Here we collect 12 films with (001) faces together with their ionisation energy, minimum direct gap and electron affinity. Every value was calculated with HSE06@PBE, using GPAW. The atomic positions and cell shapes come from an earlier relaxation with PBEsol.

\begin{tabular}{lrrrrr}
\hline
crystal & crystal structure & film & ionisation energy (eV) & minimum direct gap (eV) & electron affinity (eV) \\
\hline
PbSe(001) & rock salt & 15.3 Å & 4.635 & 0.987 & 3.7 \\
PbS(001) & rock salt & 11.8 Å & 4.642 & 1.635 & 3.0 \\
SrO(001) & rock salt & 7.7 Å & 4.853 & 3.766 & 1.1 \\
SiGe(001) & C2/c & 13.9 Å, H-capped & 5.036 & 1.564 & 3.5 \\
CaO(001) & rock salt & 7.2 Å & 5.306 & 4.249 & 1.1 \\
GaN(001) & rock salt & 12.7 Å & 5.367 & 2.743 & 4.2 \\
Hg2P3Cl(001) & C2/c & 11.2 Å & 5.410 & 0.628 & 4.9 \\
ZrSO(001) & P2\_13 & 8.5 Å & 5.524 & 3.435 & 2.3 \\
K4NaCl5(001) & I4/m & 12.3 Å & 7.291 & 6.274 & 1.0 \\
Al2Si2O7(001) & C2/c & 4.4 Å & 7.667 & 5.571 & 2.1 \\
LiCl(001) & rock salt & 7.7 Å & 7.985 & 7.111 & 1.0 \\
MgTa2O6(001) & P4\_2/mnm & 9.2 Å & 8.874 & 4.596 & 4.3 \\
\hline
\end{tabular}

The minimum direct gap is largest for LiCl(001), at 7.111 eV, and smallest for Hg2P3Cl(001), at 0.628 eV. In most of the table, the electron affinity falls as the minimum direct gap rises, so that a larger minimum direct gap tends to come with a smaller electron affinity. MgTa2O6(001) and PbS(001) go against the tendency. Although the minimum direct gap of MgTa2O6(001) is larger (4.596 eV versus 1.635 eV), its electron affinity is larger than that of PbS(001) (4.3 eV versus 3.0 eV). A further exception is found for GaN(001) and SiGe(001). The minimum direct gap of GaN(001) is larger (2.743 eV against 1.564 eV), but its electron affinity of 4.2 eV is larger than the 3.5 eV of SiGe(001).